# Computed density and lattice parameter a of crystals with the bcc structure

We run GPAW with PBEsol on 7 crystals with the bcc structure and report their calculated density and lattice parameter a in the table.

| crystal | density (g/cm³) | a (Å) |
|---|---|---|
| Fe | 8.43 | 2.803 |
| Ir | 21.94 | 3.076 |
| Pd | 12.00 | 3.088 |
| Hf | 13.85 | 3.498 |
| Sb | 7.89 | 3.715 |
| Ca | 1.64 | 4.329 |
| Sr | 2.85 | 4.675 |

A higher density tends to go with a smaller lattice parameter a in this set. One exception involves Hf and Fe. The density of Hf is higher (13.85 g/cm³ against 8.43 g/cm³), but its lattice parameter a is larger (3.498 Å against 2.803 Å). The table places Ir at the top in density, with 21.94 g/cm³, and Ca at the bottom, with 1.64 g/cm³.